**Comparison of crystals that contain fluorine by maximum zone-centre phonon frequency without LO shift and density**

The 9 crystals that contain fluorine in the table were treated with PBE+U in SIESTA, and their maximum zone-centre phonon frequency without LO shift and density are given as calculated.

```
crystal       structure  max. phonon at Γ, no LO shift (cm⁻¹)  density (g/cm³)
HfNF       half-Heusler                                531.46             10.1
LiTl2FeF6         P-3m1                                576.63              6.0
ZrNF       half-Heusler                                500.77              5.8
NiF2             rutile                                525.66              4.7
CoF2             rutile                                509.52              4.5
Cs2LiFeF6         P-3m1                                537.18              4.1
MnF2             rutile                                475.48              3.8
VF2              rutile                                459.34              3.7
Na2LiFeF6         P-3m1                                670.22              2.8
```

Knowing the maximum zone-centre phonon frequency without LO shift of a crystal in this set says little about its density. With a maximum zone-centre phonon frequency without LO shift of 531.46 cm⁻¹, HfNF nearly matches NiF2 at 525.66 cm⁻¹, yet the density differs markedly, 10.1 g/cm³ against 4.7 g/cm³.